# Calculated maximum zone-centre phonon frequency without LO shift and lattice parameter a of crystals of the CsCl type

Listed below are 10 crystals of the CsCl type with their maximum zone-centre phonon frequency without LO shift and lattice parameter a, as computed with SevenNet-l3i5 in SevenNet 0.13.0. The mean atomic mass is not a result of the calculations. It follows from the chemical formula.

| crystal | mean atomic mass (u) | max. phonon at Γ, no LO shift (cm⁻¹) | a (Å) |
|---|---|---|---|
| SrHg | 144.1 | 67.91 | 4.023 |
| AuW | 190.4 | 133.30 | 3.241 |
| AuMo | 146.5 | 149.51 | 3.255 |
| AgW | 145.9 | 154.09 | 3.239 |
| TiFe | 51.9 | 179.80 | 2.956 |
| YMg | 56.6 | 180.38 | 3.804 |
| TiNi | 53.3 | 190.05 | 3.003 |
| AlPt | 111.0 | 194.88 | 3.091 |
| MnZn | 60.2 | 233.01 | 3.001 |
| AlFe | 41.4 | 337.95 | 2.871 |

- In general, the lattice parameter a is smaller where the maximum zone-centre phonon frequency without LO shift is higher.
- Contrary to this tendency, the lattice parameter a of AlPt (3.091 Å) is larger than that of TiFe (2.956 Å), even though the maximum zone-centre phonon frequency without LO shift of AlPt (194.88 cm⁻¹) is higher than that of TiFe (179.80 cm⁻¹).
- Although their maximum zone-centre phonon frequency without LO shift is almost equal, 179.80 cm⁻¹ for TiFe and 180.38 cm⁻¹ for YMg, the two differ clearly in lattice parameter a: 2.956 Å against 3.804 Å.